The table lists the mean nearest-neighbour distance and effective electron mass of 8 crystals that contain zirconium, calculated with optB88-vdW in CP2K 2026.2.

| crystal | mean nearest-neighbour distance (Å) | electron mass (mₑ) |
|---|---|---|
| ZrHf3O8 (Amm2) | 2.059 | 0.963 |
| SrZrO3 (cubic perovskite) | 2.260 | 0.495 |
| ZrO2 (Pbcn) | 2.049 | 1.645 |
| ZrO2 (P4_2/nmc) | 2.086 | 0.817 |
| ZrHf2S6 (P-3m1) | 2.549 | 0.641 |
| ZrHf3O8 (Cmmm) | 2.183 | 1.002 |
| ZrPtS4 (P3m1) | 2.500 | 0.613 |
| Zr2PtSnS8 (C2/m) | 2.492 | 0.603 |

The mean nearest-neighbour distance ranges from 2.049 Å for ZrO2 (Pbcn) to 2.549 Å for ZrHf2S6. Crystals with a larger mean nearest-neighbour distance tend to have a smaller effective electron mass. An exception to this tendency is ZrHf2S6: its mean nearest-neighbour distance is larger than that of SrZrO3 (2.549 Å against 2.260 Å), yet its effective electron mass is larger (0.641 mₑ against 0.495 mₑ).